### The mean nearest-neighbour distance and surface energy of films with (110) faces

For 16 films with (110) faces, the table gives the mean nearest-neighbour distance and surface energy. These are calculated values, obtained with PET-OMat-S in UPET.

| crystal | crystal structure | film | mean nearest-neighbour distance (Å) | surface energy (J/m²) |
|---|---|---|---|---|
| ZnRu2Si(110) | P4/mmm | 8.2 Å | 2.508 | 1.796 |
| Ni(110) | fcc | 8.6 Å | 2.409 | 2.453 |
| BN(110) | zinc blende | 16.7 Å | 1.542 | 2.788 |
| FeNi2Pt(110) | Pmmm | 8.4 Å | 2.513 | 1.786 |
| Nb8In(110) | I4/mmm | 13.9 Å | 2.826 | 2.236 |
| InAs(110) | zinc blende | 10.8 Å | 2.666 | 0.450 |
| Co(110) | fcc | 13.7 Å | 2.429 | 2.497 |
| Fe(110) | fcc | 6.0 Å | 2.426 | 2.673 |
| VNiP(110) | half-Heusler | 7.6 Å | 2.308 | 1.201 |
| SrTe(110) | rock salt | 14.0 Å | 3.280 | 0.559 |
| Fe2CoAu(110) | Pmmm | 8.7 Å | 2.476 | 1.498 |
| SrSi2(110) | I4_1/amd | 7.8 Å | 2.598 | 0.653 |
| RuMoSi(110) | half-Heusler | 6.1 Å | 2.446 | 2.282 |
| TiVGe4(110) | F222 | 6.4 Å | 2.531 | 1.150 |
| Ti(110) | fcc | 17.2 Å | 2.841 | 1.770 |
| La2GaIn(110) | P4/mmm | 10.7 Å | 3.277 | 0.694 |

In general, crystals with a higher surface energy have a smaller mean nearest-neighbour distance, although the relation is only approximate. The trend does not hold for Nb8In(110) and VNiP(110). With 2.236 J/m² against 1.201 J/m², Nb8In(110) has the higher surface energy, and still its mean nearest-neighbour distance, at 2.826 Å, is larger than that of VNiP(110), at 2.308 Å. Of all the crystals listed, SrTe(110) has the largest mean nearest-neighbour distance (3.280 Å) and BN(110) the smallest (1.542 Å).